**Computed elastic constant C13 and effective electron mass across crystals that contain chlorine**

This table summarizes elastic constant C13 and effective electron mass of 8 crystals that contain chlorine, as computed at the rev-vdW-DF2 level with VASP 6.6.1.

\begin{tabular}{lrrr}
\hline
crystal & structure & C13 (GPa) & electron mass (mₑ) \\
\hline
MgZnCl4 & P-4m2 & 13 & 0.44 \\
MgCl2 & R-3m & 9 & 0.37 \\
La2GeCl2 & R-3m & 14 & 0.35 \\
Hg2ICl & I4mm & 14 & 0.31 \\
SnPbCl4 & R-3m & 15 & 0.67 \\
MnCl2 & R-3m & 11 & 1.49 \\
LiCl & I4/mmm & 0 & 0.54 \\
HgCl & I4/mmm & 18 & 0.56 \\
\hline
\end{tabular}

In this set, elastic constant C13 and effective electron mass appear unrelated. The highest elastic constant C13 in the table belongs to HgCl (18 GPa), the lowest to LiCl (0 GPa).